Survey of maximum atomic spin moment and gap between filled and empty levels across point defects in crystals that contain oxygen

Calculations with PBE in Quantum ESPRESSO 7.5 provided the maximum atomic spin moment and gap between filled and empty levels of 15 point defects in crystals that contain oxygen, which are presented in the following table.

```
crystal,crystal structure,defect,max. spin moment of an atom (μB),gap between filled and empty levels (eV)
LiTaO3,R3c,"Hf-doped, cell of 40 atoms",0.09,0.000
SiO2,I-42d,"Ga-doped, +1% biaxial strain in the (001) plane, cell of 24 atoms",0.12,0.000
Zr3HfO8,I-42m,16.7% Bi,0.13,0.074
Si3GeO8,P2/m,"Bi-doped, cell of 48 atoms",0.15,0.145
Si2GeO6,C2,16.7% Al,0.15,0.015
In3BiO6,R3,"Pb-doped, cell of 30 atoms",0.16,0.045
CuScO2,R-3m,"H interstitial, cell of 29 atoms",0.17,0.057
Zn2SiO4,I-42d,"Ag-doped, cell of 28 atoms",0.37,0.279
SiGeO4,C2,"P-doped, cell of 36 atoms",0.39,1.396
Mg2GeSnO6,R3,"Sn vacancy, cell of 39 atoms",0.52,0.000
ZrO2,Ccce,"25% N, −3.6% biaxial strain in the (110) plane",0.53,0.000
BaTiO3,R3m,4.76% N,0.54,0.804
Mg2ZnCdO4,Pm,"Cu-doped, cell of 32 atoms",0.58,0.227
Zn5CdO6,Pmm2,"Cu-doped, cell of 24 atoms",0.58,0.000
VCrO4,Cmcm,25% Hf,2.10,0.000
```

Taken across the table, gap between filled and empty levels and maximum atomic spin moment vary without any evident pattern between them.